Crystals that contain lithium: calculated band gap, longitudinal speed of sound and effective electron mass

Here we look at 7 crystals that contain lithium. Their band gap, longitudinal speed of sound and effective electron mass, as listed below, are results of calculations with r2SCAN, performed in the unnamed code.

| crystal | structure | band gap (eV) | longitudinal speed of sound (km/s) | electron mass (mₑ) |
|---|---|---|---|---|
| Li8GeO6 | P6_3cm | 4.39 | 7.647 | 0.62 |
| LiScCo4Se8 | F-43m | 1.04 | 4.584 | 0.74 |
| Li2HgSiSe4 | I-42m | 1.60 | 3.519 | 0.19 |
| NaLiTe | P4/nmm | 2.94 | 3.632 | 0.46 |
| LiInTe2 | I-42d | 1.91 | 2.987 | 0.25 |
| LiTa2AgO6 | R32 | 2.42 | 5.732 | 0.63 |
| Li2HgSiTe4 | I-42m | 1.16 | 2.984 | 0.15 |

Broadly speaking, the effective electron mass increases with the longitudinal speed of sound in this set, so that a higher longitudinal speed of sound generally means a larger effective electron mass. The trend does not hold for Li8GeO6 and LiScCo4Se8. Although the longitudinal speed of sound of Li8GeO6 is higher (7.647 km/s compared with 4.584 km/s), its effective electron mass of 0.62 mₑ is smaller than the 0.74 mₑ of LiScCo4Se8. Among these crystals, the longitudinal speed of sound is highest for Li8GeO6 and lowest for Li2HgSiTe4, with values of 7.647 km/s and 2.984 km/s respectively. The 3 crystals that contain tellurium have a mean longitudinal speed of sound of 3.201 km/s, while the others have a mean of 5.370 km/s.